Results for crystals of two elements: bulk modulus, Drude plasma energy, Grüneisen parameter and transverse speed of sound

Each of the 9 crystals of two elements in the table was calculated with PBEsol in Quantum ESPRESSO, and the columns give the resulting bulk modulus, Drude plasma energy, Grüneisen parameter and transverse speed of sound.

```json
[
  {"crystal": "PdRu", "structure": "P4/mmm", "bulk modulus (GPa)": 273, "Drude plasma energy (eV)": 7.92, "Grüneisen parameter at 300 K": 2.8, "transverse speed of sound (km/s)": 3.22},
  {"crystal": "PtMo", "structure": "Pmma", "bulk modulus (GPa)": 307, "Drude plasma energy (eV)": 5.12, "Grüneisen parameter at 300 K": 2.2, "transverse speed of sound (km/s)": 3.12},
  {"crystal": "HfRh3", "structure": "Cu3Au type", "bulk modulus (GPa)": 249, "Drude plasma energy (eV)": 6.09, "Grüneisen parameter at 300 K": 2.2, "transverse speed of sound (km/s)": 3.03},
  {"crystal": "CaPb", "structure": "P4/mmm", "bulk modulus (GPa)": 38, "Drude plasma energy (eV)": 6.26, "Grüneisen parameter at 300 K": 1.9, "transverse speed of sound (km/s)": 1.67},
  {"crystal": "Hf2Au", "structure": "I4/mmm", "bulk modulus (GPa)": 147, "Drude plasma energy (eV)": 3.74, "Grüneisen parameter at 300 K": 1.8, "transverse speed of sound (km/s)": 2.00},
  {"crystal": "MoSi2", "structure": "I4/mmm", "bulk modulus (GPa)": 220, "Drude plasma energy (eV)": 2.41, "Grüneisen parameter at 300 K": 1.6, "transverse speed of sound (km/s)": 5.49},
  {"crystal": "HfC", "structure": "rock salt", "bulk modulus (GPa)": 255, "Drude plasma energy (eV)": 3.55, "Grüneisen parameter at 300 K": 1.6, "transverse speed of sound (km/s)": 3.83},
  {"crystal": "ZrC", "structure": "rock salt", "bulk modulus (GPa)": 237, "Drude plasma energy (eV)": 3.21, "Grüneisen parameter at 300 K": 1.6, "transverse speed of sound (km/s)": 5.05},
  {"crystal": "CaSi2", "structure": "R-3m", "bulk modulus (GPa)": 65, "Drude plasma energy (eV)": 2.44, "Grüneisen parameter at 300 K": 1.1, "transverse speed of sound (km/s)": 4.45}
]
```

The Grüneisen parameter generally follows the Drude plasma energy: a higher Drude plasma energy mostly comes with a larger Grüneisen parameter. The tendency does not hold for CaPb and PtMo. With 6.26 eV against 5.12 eV, CaPb leads in Drude plasma energy, while its Grüneisen parameter of 1.9 is smaller than the 2.2 of PtMo.